The table below lists the defect formation energy, maximum shift of a host atom and outward shift of the neighbours of 12 oxygen vacancies, all calculated with MACE-MPA-0+D3(BJ) in MACE.

```
crystal     crystal structure                                      defect  defect formation energy (eV)  max. shift of a host atom (Å)  mean outward shift of neighbours (Å)
ScAlO3                   C2/m   O vacancy (4-fold site), cell of 29 atoms                         7.150                           0.19                                 0.164
LaTaO4                 P2_1/c   O vacancy (site 3 of 4), cell of 23 atoms                         6.818                           0.16                                 0.015
Zr3HfO8                  Pmm2   O vacancy (site 2 of 6), cell of 23 atoms                         5.879                           0.15                                 0.074
Ba2ScTaO6              P4/mmm  O vacancy (next to 2 Sc), cell of 29 atoms                         5.588                           0.20                                 0.126
ZrTi2Pb3O9               Pmm2   O vacancy (site 5 of 6), cell of 29 atoms                         5.261                           0.24                                 0.026
TaNbO5                   Immm  O vacancy (next to 2 Nb), cell of 27 atoms                         5.020                           0.24                                 0.237
ZrHf3O8                 P-4m2   O vacancy (site 1 of 4), cell of 47 atoms                         4.538                           0.17                                 0.133
ZrTi3O8                  Pmm2   O vacancy (site 5 of 6), cell of 47 atoms                         4.440                           0.60                                 0.210
ZrHfO4                   Pmmn   O vacancy (site 3 of 4), cell of 47 atoms                         4.166                           0.35                                 0.232
Zn2CdO3                  P3m1   O vacancy (site 4 of 6), cell of 35 atoms                         3.915                           0.55                                -0.184
Li2CuO2                  Immm                 O vacancy, cell of 24 atoms                         3.078                           0.25                                 0.036
Na2SeO4                  Fddd                 O vacancy, cell of 27 atoms                         1.600                           0.32                                -0.228
```

- Look down the table and a trend appears: crystals whose maximum shift of a host atom is larger usually have a defect formation energy that is lower.
- The O vacancy in ZrTi3O8 and the O vacancy in Li2CuO2 go against this trend. The O vacancy in ZrTi3O8 has the larger maximum shift of a host atom (0.60 Å against 0.25 Å), yet its defect formation energy is higher, at 4.440 eV against 3.078 eV.
- Averaged over the 3 crystals that contain tantalum, the defect formation energy is 5.809 eV. Averaged over all the others, it is 4.447 eV.

The defect energies are for neutral defects, with atoms exchanged with the pure elements.